Using the unnamed code, we computed the effective electron mass, minimum direct gap and density of 7 crystals that contain magnesium at the r2SCAN level. The results are listed in the table.

| crystal | structure | electron mass (mₑ) | minimum direct gap (eV) | density (g/cm³) |
|---|---|---|---|---|
| Mg2HfGeO6 | R3 | 0.496 | 4.83 | 6.25 |
| MgHfO3 | P4mm | 0.426 | 3.03 | 6.08 |
| MgWO4 | I4_1/amd | 1.673 | 4.96 | 5.94 |
| Mg4Zn3O7 | C2/m | 0.310 | 3.68 | 5.07 |
| Mg2Zn5Te6S | R3m | 0.238 | 1.18 | 4.86 |
| Mg2BeCd2Te5 | R3m | 0.154 | 1.96 | 4.76 |
| Mg2ZnCdTe4 | Pm | 0.173 | 2.03 | 4.66 |

A larger effective electron mass is, for most of the crystals, accompanied by a higher density. Comparing MgWO4 and Mg2HfGeO6 shows a deviation from this behaviour, since MgWO4 combines a larger effective electron mass (1.673 mₑ against 0.496 mₑ) with a density that is lower (5.94 g/cm³ against 6.25 g/cm³). The mean density is 4.76 g/cm³ among the 3 crystals that contain tellurium and 5.83 g/cm³ among the remaining ones.